Minimum optical phonon frequency, volume per atom and maximum zone-centre phonon frequency without LO shift for crystals of space group R32

Using SevenNet-0 as implemented in SevenNet, the minimum optical phonon frequency, volume per atom and maximum zone-centre phonon frequency without LO shift were calculated for 11 crystals of space group R32. The results are shown below.

| crystal | min. optical phonon at Γ (cm⁻¹) | volume per atom (Å³) | max. phonon at Γ, no LO shift (cm⁻¹) |
|---|---|---|---|
| Ba3Cu3SiGe2 | 61 | 26.588 | 219 |
| NaLiNb2Se6 | -130 | 24.708 | 252 |
| Sr3EuSi8 | 25 | 23.128 | 344 |
| Sr3YSi8 | 15 | 22.613 | 372 |
| Au3Pb2Sb3O8 | -227 | 16.341 | 362 |
| YTlO3 | 95 | 15.044 | 519 |
| LaSc2BiO6 | -128 | 13.562 | 647 |
| CeGa2PbO6 | -106 | 12.117 | 644 |
| LaDyAl2O6 | -96 | 10.774 | 731 |
| SrAl2SnO6 | -214 | 10.716 | 754 |
| LuAl2FeO6 | -239 | 9.749 | 736 |

If we order the crystals by volume per atom, the maximum zone-centre phonon frequency without LO shift mostly falls along the list. Check Sr3YSi8 and Au3Pb2Sb3O8 for yourself. Sr3YSi8 has the larger volume per atom (22.613 Å³, against 16.341 Å³ for Au3Pb2Sb3O8), yet its maximum zone-centre phonon frequency without LO shift (372 cm⁻¹) is higher than that of Au3Pb2Sb3O8 (362 cm⁻¹). Averaged over the 7 crystals that contain oxygen, the volume per atom is 12.615 Å³, against 24.259 Å³ for the remaining crystals. In the table of phonon frequencies, a negative entry stands for an imaginary frequency. An imaginary frequency tells us that the structure is not stable in this form.